Crystals that contain potassium: volume per atom, density, effective electron mass and minimum direct gap

The following table gives the volume per atom, density, effective electron mass and minimum direct gap for 11 crystals that contain potassium. The values are results of r2SCAN calculations run in VASP.

| crystal | structure | volume per atom (Å³) | density (g/cm³) | electron mass (mₑ) | minimum direct gap (eV) |
|---|---|---|---|---|---|
| K5Br2Cl3 | C2/m | 33.03 | 2.32 | 0.4 | 5.3 |
| KAlSiO4 | P31c | 14.40 | 2.60 | 0.5 | 5.2 |
| KBr | rock salt | 36.07 | 2.74 | 0.4 | 5.1 |
| KPH2SeO3 | Cm | 14.85 | 2.78 | 0.4 | 4.6 |
| Rb2KNbO8 | I-42m | 16.05 | 3.72 | 2.6 | 3.5 |
| KLaSiS4 | P2_1/m | 26.01 | 3.05 | 1.7 | 3.1 |
| K6TaNbSe8 | R3 | 32.65 | 3.62 | 1.2 | 2.2 |
| K2Na2I2O | I4/mmm | 30.88 | 3.03 | 0.3 | 2.0 |
| K5NaTe3 | P-62m | 43.95 | 2.52 | 0.3 | 1.6 |
| K4MgAsP | R3m | 37.72 | 1.80 | 0.2 | 0.9 |
| K5CuS3 | P-62m | 31.71 | 2.07 | 0.3 | 0.9 |

- Among the entries, Rb2KNbO8 has the largest effective electron mass, at 2.6 mₑ, and K4MgAsP has the smallest effective electron mass, at 0.2 mₑ.
- In general, the effective electron mass is larger where the density is higher.
- A counterexample is provided by K2Na2I2O and K5Br2Cl3. The former has the higher density, 3.03 g/cm³ as opposed to 2.32 g/cm³, but the smaller effective electron mass, 0.3 mₑ as opposed to 0.4 mₑ.
- The crystals KLaSiS4 and K2Na2I2O have nearly the same density (3.05 g/cm³ and 3.03 g/cm³) but clearly different values of effective electron mass (1.7 mₑ and 0.3 mₑ).